# Mean nearest-neighbour distances for a set of crystals of three elements

Using VASP with PBEsol, we calculated the mean nearest-neighbour distances of 17 crystals of three elements. The results are tabulated here. The mean atomic mass is not a calculated result but follows from the formula.

| crystal | structure | mean nearest-neighbour distance (Å) | mean atomic mass (u) |
|---|---|---|---|
| LiBiO3 | P2_1/c | 2.01 | 52.8 |
| Hf4Se3S5 | Cm | 2.56 | 92.6 |
| Na3AsSe4 | I-43m | 2.59 | 57.5 |
| BiSb3Te6 | Cm | 2.91 | 134.0 |
| RhSb2Se8 | P-1 | 2.53 | 88.9 |
| MnFe2Pt | P-6m2 | 2.59 | 90.4 |
| Sc2AsN | Cm | 2.21 | 44.7 |
| ZrSnO4 | P-4m2 | 2.05 | 45.7 |
| Nb6C2N | P312 | 2.16 | 66.2 |
| AlAs2N3 | Cm | 1.89 | 36.5 |
| Cr2WN3 | P-6m2 | 2.05 | 55.0 |
| InPbO3 | cubic perovskite | 2.25 | 74.0 |
| Ga2CoRu | Heusler | 2.53 | 74.9 |
| In3Cu3Ag4 | Amm2 | 2.75 | 96.7 |
| Co3NiGe4 | R3 | 2.37 | 65.8 |
| Hf4Co4Si7 | I4/mmm | 2.45 | 76.4 |
| TlIr2Ge2 | P-3m1 | 2.48 | 146.8 |

We find the smallest mean nearest-neighbour distance for AlAs2N3, 1.89 Å, and the largest for BiSb3Te6, 2.91 Å. The data show a tendency for mean nearest-neighbour distance to be larger where mean atomic mass is higher. Compared with Na3AsSe4, Hf4Co4Si7 has a higher mean atomic mass (76.4 u versus 57.5 u) and yet a smaller mean nearest-neighbour distance (2.45 Å versus 2.59 Å).